SIESTA calculations at the vdW-DF-cx level gave the densities of states near the Fermi level of 12 crystals that contain tin shown in the table. All structures used here had previously been relaxed with PBEsol. The mean atomic mass is not a result of the calculations. It follows directly from the chemical formula.

| crystal | DOS within 0.2 eV of the Fermi level (states/eV per atom) | mean atomic mass (u) |
|---|---|---|
| Ge5SnPb4 (Imm2) | 0.135 | 131 |
| CuAg3Au2Sn2 (Pm) | 0.269 | 127 |
| PdSn4 (Ccce) | 0.315 | 116 |
| Ni3Sn2Sb2 (C2/m) | 0.434 | 94 |
| ZnSnPbS3 (P3m1) | 0.043 | 81 |
| Ni3Sn2IN (R3m) | 0.467 | 79 |
| Cu3Sn (P6_3/mmc) | 0.246 | 77 |
| ScNi2Sn (Heusler) | 0.621 | 70 |
| V4Ge5Sn (Imm2) | 0.754 | 69 |
| Si3Sn2C (Imm2) | 0.130 | 56 |
| Si2Ge2SnC (Imm2) | 0.226 | 55 |
| GeSnC3 (Cm) | 0.051 | 45 |

The values show no clear connection between mean atomic mass and density of states near the Fermi level. Separating the 3 crystals that contain nickel from the others gives mean densities of states near the Fermi level of 0.507 states/eV per atom and 0.241 states/eV per atom, respectively.